# Crystals of space group Cmc2_1: minimum optical phonon frequency, formation energy and maximum zone-centre phonon frequency without LO shift

Here we have calculated the minimum optical phonon frequency, formation energy and maximum zone-centre phonon frequency without LO shift for 11 crystals of space group Cmc2_1, using SevenNet-l3i5 as the method and SevenNet as the program, and collected the results in a table. One column needs no calculation at all: the mean atomic mass comes straight from the formula of each crystal.

| crystal | min. optical phonon at Γ (cm⁻¹) | formation energy (eV/atom) | max. phonon at Γ, no LO shift (cm⁻¹) | mean atomic mass (u) |
|---|---|---|---|---|
| BaSrZnP2 | 54 | -0.96 | 252.63 | 70.5 |
| TiTaO4 | -52 | -2.72 | 891.50 | 48.8 |
| BaSrCuP2 | 50 | -0.80 | 265.28 | 70.1 |
| BaCa2As2 | 43 | -1.16 | 221.84 | 73.5 |
| LaAsO4 | -147 | -2.21 | 762.71 | 46.3 |
| BaSrCdP2 | 60 | -0.93 | 238.26 | 79.9 |
| In4CO4 | 48 | -0.94 | 655.59 | 59.5 |
| InB2N3 | 59 | -0.33 | 999.78 | 29.7 |
| GePbO2 | -119 | -1.07 | 521.52 | 78.0 |
| B2SbN3 | 27 | -0.37 | 996.91 | 30.9 |
| BaSrHgP2 | 44 | -0.87 | 254.40 | 97.5 |

Reading down the column, we find that the maximum zone-centre phonon frequency without LO shift is highest for InB2N3, at 999.78 cm⁻¹, and lowest for BaCa2As2, at 221.84 cm⁻¹. As a rule of thumb for this table, a higher mean atomic mass mostly comes with a lower maximum zone-centre phonon frequency without LO shift, even if not every pair of crystals follows it. We should not expect the rule to hold for every pair. For BaSrHgP2 and BaCa2As2, the mean atomic mass values are 97.5 u and 73.5 u, so BaSrHgP2 has the higher one, but the maximum zone-centre phonon frequency without LO shift values are 254.40 cm⁻¹ and 221.84 cm⁻¹, and the maximum zone-centre phonon frequency without LO shift of BaSrHgP2 is higher. We see the same kind of exception when we compare GePbO2 with BaSrZnP2. The mean atomic mass of GePbO2 is higher, 78.0 u rather than 70.5 u, but its maximum zone-centre phonon frequency without LO shift is higher, with 521.52 cm⁻¹ for GePbO2 and 252.63 cm⁻¹ for BaSrZnP2. When only one element changes, moving down a group of the periodic table, we might expect a steady trend. In the series BaSrZnP2 252.63 cm⁻¹, BaSrCdP2 238.26 cm⁻¹, BaSrHgP2 254.40 cm⁻¹, however, the maximum zone-centre phonon frequency without LO shift neither rises nor falls all the way. In this table a negative phonon frequency should be read as an imaginary one. When a structure has an imaginary frequency, it is not stable in this form. Keep in mind that this kind of calculation does not show whether all of these crystals can be made. Some of them are known only from theory.